Here we list electron affinity, energy above the bulk, minimum direct gap and ionisation energy for 8 single layers. The calculations used r2SCAN+D3(BJ) and were run in GPAW 26.7.0.

| crystal | electron affinity (eV) | energy above the bulk (J/m²) | minimum direct gap (eV) | ionisation energy (eV) |
|---|---|---|---|---|
| ZrSe3 | 4.76 | 0.36 | 1.03 | 5.628 |
| WS3 | 4.68 | 0.35 | 1.30 | 5.975 |
| Sb6Te7Se2 | 4.30 | 0.32 | 0.96 | 5.216 |
| In2S3 | 5.77 | 0.29 | 1.62 | 7.222 |
| As2O3 | 1.85 | 0.20 | 4.84 | 6.310 |
| CdBr2 | 3.60 | 0.19 | 3.98 | 7.581 |
| BiSbI6 | 3.85 | 0.17 | 2.71 | 6.440 |
| B2AsN | 3.87 | 0.08 | 1.53 | 5.404 |

The table shows a trend. Where the electron affinity is larger, the minimum direct gap is mostly smaller. In2S3 is an exception. Its electron affinity is larger than that of Sb6Te7Se2 (5.77 eV against 4.30 eV). Yet its minimum direct gap is larger: 1.62 eV against 0.96 eV. The electron affinity is largest for In2S3 and smallest for As2O3. The values are 5.77 eV and 1.85 eV.